For 9 crystals of space group R3 the minimum optical phonon frequency, maximum zone-centre phonon frequency without LO shift and lattice parameter a were computed with HSE06, using the unnamed code, and the results are listed below.

```
crystal    min. optical phonon at Γ (cm⁻¹)  max. phonon at Γ, no LO shift (cm⁻¹)  a (Å)
HfTiZn2O6                            100.4                                   778  5.186
TiZn2PbO6                            101.7                                   708  5.251
ZrTiZn2O6                            104.8                                   772  5.191
TiZn2GeO6                            110.7                                   787  5.043
HfZn2SnO6                            113.5                                   665  5.313
Zn2SiSnO6                            114.4                                   718  5.055
Zn2GeSnO6                            115.5                                   678  5.141
GdGa3O6                              127.8                                   699  5.207
Al3Co4Si                             162.7                                   440  6.382
```

- Crystals with a higher maximum zone-centre phonon frequency without LO shift tend to have a smaller lattice parameter a, though this is a tendency rather than a strict rule.
- The trend does not hold everywhere. HfTiZn2O6 has a higher maximum zone-centre phonon frequency without LO shift than Zn2SiSnO6 (778 cm⁻¹ vs. 718 cm⁻¹), and still its lattice parameter a (5.186 Å) is larger than that of Zn2SiSnO6 (5.055 Å).
- Likewise, TiZn2PbO6 has a higher maximum zone-centre phonon frequency without LO shift than Zn2GeSnO6 (708 cm⁻¹ and 678 cm⁻¹), while the lattice parameter a of TiZn2PbO6, 5.251 Å, is larger than the 5.141 Å found for Zn2GeSnO6.
- The largest lattice parameter a in the table belongs to Al3Co4Si (6.382 Å), and the smallest to TiZn2GeO6 (5.043 Å).